Mean nearest-neighbour distance and band gap across a set of sheets that contain selenium

Here are the mean nearest-neighbour distance and band gap I got for 8 sheets that contain selenium. All values were calculated in the unnamed plane-wave code with PBEsol.

| crystal | mean nearest-neighbour distance (Å) | band gap (eV) |
|---|---|---|
| WMo2Te3Se3 | 2.584 | 1.37 |
| Sn3PbSe4 | 2.718 | 0.82 |
| Si2Sn2Te5SeS2 | 2.534 | 0.00 |
| ReW2MoSe7S | 2.478 | 0.00 |
| VWSe3S | 2.414 | 0.00 |
| Nb3TeSe2S3 | 2.518 | 0.00 |
| NbSeS | 2.501 | 0.00 |
| TiPSe3 | 2.316 | 0.00 |

Of all the crystals in the table, Sn3PbSe4 came out with the largest mean nearest-neighbour distance, 2.718 Å, while TiPSe3 came out with the smallest mean nearest-neighbour distance, 2.316 Å. There was a general tendency for a larger band gap to go with a larger mean nearest-neighbour distance. This did not hold for WMo2Te3Se3 compared with Sn3PbSe4. With a larger band gap of 1.37 eV against 0.82 eV, WMo2Te3Se3 still had a smaller mean nearest-neighbour distance, 2.584 Å against 2.718 Å.